The table lists bulk modulus and volume per atom for 10 crystals of space group Pa-3, calculated at the r2SCAN level with VASP. The formula alone fixes the mean atomic mass, so this column is not a computed result.

```
crystal	bulk modulus (GPa)	mean atomic mass (u)	volume per atom (Å³)
PdTe2	76.3	120.5	24.7
PtSb2	118.5	146.2	22.9
PtP2	193.1	85.7	15.6
NiTe2	81.6	104.6	21.8
IrO2	325.5	74.7	9.8
SiO2	350.5	20.0	7.3
NiP2	155.4	40.2	13.4
InAs	56.2	94.9	26.1
PtTe2	99.7	150.1	24.5
PdP2	152.9	56.1	15.7
```

A larger volume per atom generally goes with a lower bulk modulus across these crystals. The tendency does not hold for PtSb2 and NiTe2. With a larger volume per atom (22.9 Å³ against 21.8 Å³), PtSb2 still has a higher bulk modulus (118.5 GPa against 81.6 GPa). For the 3 crystals that contain tellurium, the mean bulk modulus comes to 85.9 GPa, while the other crystals give 193.2 GPa. The bulk modulus of SiO2, 350.5 GPa, is the highest bulk modulus listed, while that of InAs, 56.2 GPa, is the lowest bulk modulus. In NiP2 155.4 GPa, PdP2 152.9 GPa, PtP2 193.1 GPa, one element moves down its group, and the bulk modulus rises at some steps and falls at others.